# Calculated values of formation energy, mean nearest-neighbour distance, lattice parameter b and band gap for crystals of space group Pm

In the following table you will find 7 crystals of space group Pm together with their formation energy, mean nearest-neighbour distance, lattice parameter b and band gap. All of these numbers were calculated with PBE+D4 in CP2K.

| crystal | formation energy (eV/atom) | mean nearest-neighbour distance (Å) | b (Å) | band gap (eV) |
|---|---|---|---|---|
| Al2GaInN4 | -0.8911 | 1.924 | 3.223 | 1.7 |
| GaInSbN | 0.0652 | 2.178 | 3.288 | 0.0 |
| Cd3HgS4 | -0.5903 | 2.554 | 4.182 | 0.6 |
| GaInSbP | -0.1384 | 2.519 | 4.239 | 0.0 |
| GaInSbAs | -0.1255 | 2.584 | 4.325 | 0.0 |
| Cd3HgSe4 | -0.4444 | 2.664 | 4.360 | 0.2 |
| Cd3HgTe4 | -0.2857 | 2.838 | 4.637 | 0.3 |

As a tendency, the formation energy falls as the band gap rises in this table. The tendency does not hold for Cd3HgTe4 and Cd3HgSe4. The band gap of Cd3HgTe4 is 0.3 eV and that of Cd3HgSe4 is 0.2 eV, but the formation energy of Cd3HgTe4, -0.2857 eV/atom, is higher than the -0.4444 eV/atom of Cd3HgSe4.

I expect the band gaps from PBE+D4 to be smaller than measured ones, as they usually are. Calculations of this kind do not show whether all of these crystals can be made, and some of them exist only on paper.